**Results for crystals of space group P2_1/c: density, formation energy and mean nearest-neighbour distance**

For 7 crystals of space group P2_1/c, the density, formation energy and mean nearest-neighbour distance were calculated with PBEsol in GPAW. The results are given in the following table.

```json
[
  {"crystal": "SnSe2O6", "density (g/cm³)": 4.582, "formation energy (eV/atom)": -1.1029, "mean nearest-neighbour distance (Å)": 1.7594},
  {"crystal": "CsInTe3", "density (g/cm³)": 5.200, "formation energy (eV/atom)": -0.5329, "mean nearest-neighbour distance (Å)": 2.9877},
  {"crystal": "SrMgO4", "density (g/cm³)": 4.088, "formation energy (eV/atom)": -1.8090, "mean nearest-neighbour distance (Å)": 1.7310},
  {"crystal": "TaNO", "density (g/cm³)": 11.011, "formation energy (eV/atom)": -2.0192, "mean nearest-neighbour distance (Å)": 2.0240},
  {"crystal": "MnRhS4", "density (g/cm³)": 5.720, "formation energy (eV/atom)": -0.6915, "mean nearest-neighbour distance (Å)": 2.2368},
  {"crystal": "LiScTe4", "density (g/cm³)": 5.587, "formation energy (eV/atom)": -0.7150, "mean nearest-neighbour distance (Å)": 2.8109},
  {"crystal": "OsSbSe", "density (g/cm³)": 10.979, "formation energy (eV/atom)": -0.2156, "mean nearest-neighbour distance (Å)": 2.5005}
]
```

A tendency is apparent: where the mean nearest-neighbour distance is larger, the formation energy is usually higher as well. One exception is CsInTe3, compared with OsSbSe. Although the mean nearest-neighbour distance of CsInTe3 is larger (2.9877 Å against 2.5005 Å), its formation energy (-0.5329 eV/atom) is lower than that of OsSbSe (-0.2156 eV/atom). At 2.9877 Å, the mean nearest-neighbour distance of CsInTe3 is the largest in this set. That of SrMgO4, at 1.7310 Å, is the smallest.